How crystals of space group Cm compare in effective hole mass, band gap and effective electron mass

For 12 crystals of space group Cm, we calculate the effective hole mass, band gap and effective electron mass with LDA, running the calculations in SIESTA, and collect the results in the table below. We take the structures as relaxed with PBE+D3(BJ) and do not relax them again. We take the mean atomic mass straight from each formula rather than from the calculations.

```
crystal     hole mass (mₑ)  band gap (eV)  electron mass (mₑ)  mean atomic mass (u)
W3MoS6O2             0.679           0.76                 0.9                    73
W3MoS2O6             0.626           0.81                 0.7                    67
W3MoS4O4             0.507           0.72                 0.6                    70
W3MoS8               0.641           0.81                 0.6                    75
Bi4Te3S3             0.341           0.45                 0.3                   131
BiSbS3               0.738           0.45                 0.2                    85
Ga3Te2Se             0.275           0.69                 0.2                    91
Ga5InTe5Se           0.290           0.47                 0.1                    98
Ga6TeSe3S2           0.229           0.73                 0.1                    71
Ga5InSe4S2           0.208           0.72                 0.1                    70
Ga2In2Se3S           0.145           0.42                 0.1                    80
In4TeSeS2            0.130           0.34                 0.1                    91
```

Crystals with a larger effective electron mass mostly have a larger effective hole mass as well. With an effective electron mass of 0.7 mₑ, W3MoS2O6 outranks BiSbS3 at 0.2 mₑ. Its effective hole mass, however, comes out smaller: 0.626 mₑ for W3MoS2O6 against 0.738 mₑ for BiSbS3. The largest effective hole mass belongs to BiSbS3 (0.738 mₑ) and the smallest to In4TeSeS2 (0.130 mₑ). The mean effective hole mass reaches 0.213 mₑ in the 6 crystals that contain selenium and 0.589 mₑ in the remaining crystals.

Calculations with LDA usually underestimate band gaps compared with measurement.